The table lists the volume per atom, band gap and formation energy of 8 crystals that contain palladium, all calculated with BLYP in SIESTA.

\begin{tabular}{lrrrr}
\hline
crystal & structure & volume per atom (Å³) & band gap (eV) & formation energy (eV/atom) \\
\hline
Cu6PdRhN2 & P4/mmm & 12.2 & 0.0 & 0.1487 \\
PdCu3N & Pm-3m & 12.4 & 0.0 & 0.0326 \\
Co3Pd & C2/m & 12.8 & 0.0 & 0.0819 \\
ScTaPd2Si2 & R3m & 18.9 & 0.7 & -0.5487 \\
ScTaPd2Ge2 & R3m & 19.6 & 0.6 & -0.5358 \\
ScTaPd2Sn2 & R3m & 22.0 & 0.5 & -0.4822 \\
ScTaPd2Pb2 & R3m & 23.2 & 0.4 & -0.2675 \\
La2ZnPd & P4/mmm & 27.1 & 0.0 & -0.5914 \\
\hline
\end{tabular}

The formation energy and the volume per atom tend to move in opposite directions: crystals with a higher formation energy mostly show a smaller volume per atom. With a formation energy of -0.2675 eV/atom, ScTaPd2Pb2 exceeds ScTaPd2Si2 (-0.5487 eV/atom) in this respect, yet the volume per atom of ScTaPd2Pb2, 23.2 Å³, is larger than that of ScTaPd2Si2, 18.9 Å³. For ScTaPd2Si2 18.9 Å³, ScTaPd2Ge2 19.6 Å³, ScTaPd2Sn2 22.0 Å³, ScTaPd2Pb2 23.2 Å³, which differ only in one element taken further down its group, the volume per atom goes up at each step.

With BLYP, calculated band gaps usually come out smaller than measured values. Whether every one of these crystals can actually be made is not something these calculations can show. Some of them exist only on paper.